The values of minimum optical phonon frequency, volume per atom and maximum zone-centre phonon frequency without LO shift in this table are calculated, not measured. They come from SevenNet-0 runs in SevenNet 0.13.0 for 9 crystals of space group R3m that contain oxygen.

```
crystal      min. optical phonon at Γ (cm⁻¹)  volume per atom (Å³)  max. phonon at Γ, no LO shift (cm⁻¹)
Al2O3                                 210.80                  9.28                                775.74
AlCuO2                                 66.79                 11.31                                812.61
CaTiO2F2                              104.01                 11.52                                718.64
CaHfO2F2                              125.65                 12.47                                651.67
CaZrO2F2                              136.27                 12.80                                658.50
Ca3LaTa3O12                          -193.65                 13.03                                896.54
KNaNb2O6                              -39.40                 13.37                                878.69
LaTa3Pb3O12                          -159.89                 13.61                                848.24
BaHfO2                                 49.23                 20.51                                552.52
```

The largest volume per atom here is 20.51 Å³, for BaHfO2. The smallest is 9.28 Å³, for Al2O3. In this table, the volume per atom tends to be smaller where the minimum optical phonon frequency is higher. CaZrO2F2 and AlCuO2 do not fit the tendency. The minimum optical phonon frequency is 136.27 cm⁻¹ for CaZrO2F2 and 66.79 cm⁻¹ for AlCuO2. The volume per atom is 12.80 Å³ for CaZrO2F2 and 11.31 Å³ for AlCuO2, so the volume per atom of CaZrO2F2 is larger. Along CaTiO2F2 11.52 Å³, CaZrO2F2 12.80 Å³, CaHfO2F2 12.47 Å³, only one element changes, each time to the next one down its group. The volume per atom goes up at some steps and down at others. Imaginary phonon frequencies are given here as negative numbers. A frequency of this kind means that the structure is unstable in this form. Not every crystal here is known to be makeable. Some of them exist only as calculations.